Listed here are 8 films with (110) faces with their surface energy, density of states near the Fermi level and mean nearest-neighbour distance, calculated with r2SCAN in the unnamed code.

```
crystal,crystal structure,film,surface energy (J/m²),DOS within 0.2 eV of the Fermi level (states/eV per atom),mean nearest-neighbour distance (Å)
LiAg(110),CsCl type,4.4 Å,0.662,0.300,2.771
Li2PtSb(110),F-43m,18.0 Å,0.702,0.297,2.654
TiNbC2(110),P4/mmm,6.6 Å,1.583,0.258,2.145
InN(110),rock salt,11.5 Å,1.833,0.127,2.270
AlRh(110),CsCl type,17.0 Å,1.972,0.275,2.536
Al2NiRu(110),P4/mmm,8.4 Å,2.132,0.470,2.480
Ta5RuW4(110),P4/mmm,9.0 Å,3.071,0.766,2.704
HfC(110),rock salt,9.9 Å,3.829,0.254,2.209
```

Where the mean nearest-neighbour distance is larger, the density of states near the Fermi level is usually higher too. The tendency does not hold for Li2PtSb(110) and Al2NiRu(110). Although the mean nearest-neighbour distance of Li2PtSb(110) is larger (2.654 Å against 2.480 Å), its density of states near the Fermi level is lower (0.297 states/eV per atom against 0.470 states/eV per atom). Of all entries, Ta5RuW4(110) has the highest density of states near the Fermi level (0.766 states/eV per atom). InN(110) has the lowest (0.127 states/eV per atom).